For each of 10 films with (11-20) faces, the work function, density of states near the Fermi level and net spin moment per atom were calculated with LDA in SIESTA 5.4.2 and entered in the table below. The crystal structures had been relaxed beforehand with PBE.

```
crystal        crystal structure                    film  work function (eV)  DOS within 0.2 eV of the Fermi level (states/eV per atom)  net moment per atom (μB)
Ni2Cu(11-20)           CdI2 type                   3.8 Å               4.389                                                       1.68                       0.4
Ni2Pd(11-20)                   –  8 Å, Pd at the surface               5.053                                                       1.99                       0.6
Ni(11-20)                      –  8 Å, Ni at the surface               4.433                                                       1.91                       0.7
CoNi2(11-20)                   –  8 Å, Co at the surface               4.321                                                       1.68                       1.0
MnAlNi(11-20)           P6_3/mmc                   8.3 Å               4.762                                                       0.93                       1.1
CoPd(11-20)                 R-3m                   5.4 Å               4.765                                                       1.37                       1.1
Co2Pd(11-20)           CdI2 type                   6.6 Å               4.560                                                       1.14                       1.3
FeNiPt(11-20)               P3m1                   4.0 Å               4.709                                                       1.24                       1.4
FeNi2(11-20)                   –  8 Å, Fe at the surface               3.784                                                       1.45                       1.4
FePd(11-20)                 R-3m                   6.8 Å               4.474                                                       1.05                       1.7
```

Of the crystals in the table, Ni2Pd(11-20) has the highest density of states near the Fermi level, at 1.99 states/eV per atom, and MnAlNi(11-20) the lowest, at 0.93 states/eV per atom. The net spin moment per atom and the density of states near the Fermi level broadly run against each other: crystals whose net spin moment per atom is larger mostly have a lower density of states near the Fermi level.

FeNiPt(11-20) and MnAlNi(11-20) do not fit the pattern. With 1.4 μB, FeNiPt(11-20) has a larger net spin moment per atom than MnAlNi(11-20) with 1.1 μB, yet the density of states near the Fermi level of FeNiPt(11-20) (1.24 states/eV per atom) is higher than that of MnAlNi(11-20) (0.93 states/eV per atom). Dividing the table by whether the crystals contain nickel gives a mean density of states near the Fermi level of 1.55 states/eV per atom for the 7 that do and 1.19 states/eV per atom for those that do not.